The table lists the band gap and mean nearest-neighbour distance of 14 crystals that contain nitrogen, calculated with HSE06 in VASP.

```
crystal           band gap (eV)  mean nearest-neighbour distance (Å)
ZnPCN (Fdd2)              2.642                                1.531
ScBN2 (P3m1)              3.360                                1.688
InBN2 (R3m)               2.051                                1.699
AlN (wurtzite)            5.637                                1.886
GaAl3N4 (P3m1)            4.768                                1.898
MgGeN2 (I-42d)            4.054                                1.917
Sc3Ga5N8 (I-4m2)          3.381                                1.987
Sn3N4 (P6_3/m)            1.490                                2.024
Al3Ga5P4N4 (P1)           1.234                                2.039
ZnAlSeN (R3m)             0.343                                2.093
MgTiN2 (R-3m)             1.302                                2.100
Sc2GaInN4 (P4mm)          1.419                                2.159
NbN (WC type)             0.000                                2.215
ZnSnN2 (R-3m)             1.972                                2.216
```

The extremes of band gap are 5.637 eV for AlN and 0.000 eV for NbN. Most crystals with a larger band gap show a smaller mean nearest-neighbour distance.

GaAl3N4 departs from the tendency relative to ZnPCN: a larger band gap (4.768 eV against 2.642 eV) with a larger mean nearest-neighbour distance (1.898 Å against 1.531 Å). Likewise, ZnSnN2 and Al3Ga5P4N4 do not follow the tendency: although the band gap of ZnSnN2 (1.972 eV) is larger than that of Al3Ga5P4N4 (1.234 eV), the mean nearest-neighbour distance of ZnSnN2 (2.216 Å) is larger than that of Al3Ga5P4N4 (2.039 Å).